## Calculated band gaps for crystals of space group R-3

What follows are calculated band gaps for 9 crystals of space group R-3. I did the calculations in VASP 6.6.1 at the mBJ level. The crystal structures I started from were relaxed with r2SCAN. The mean atomic mass I list is simply worked out from the formula of each crystal.

```
crystal,band gap (eV),mean atomic mass (u)
C,4.101,12
CaMgC2O6,7.484,18
CaZnC2O6,6.609,23
WSe3O12,2.213,38
NbCuO3,0.984,41
CaSnO3,4.875,41
BaSnF6,7.781,46
GaInO3,3.753,47
KBaI3,5.382,111
```

Mean atomic mass and band gap don't seem to be connected here in any obvious way. Split by whether they contain calcium, the crystals give mean band gaps of 6.323 eV (those 3) and 4.036 eV (the rest).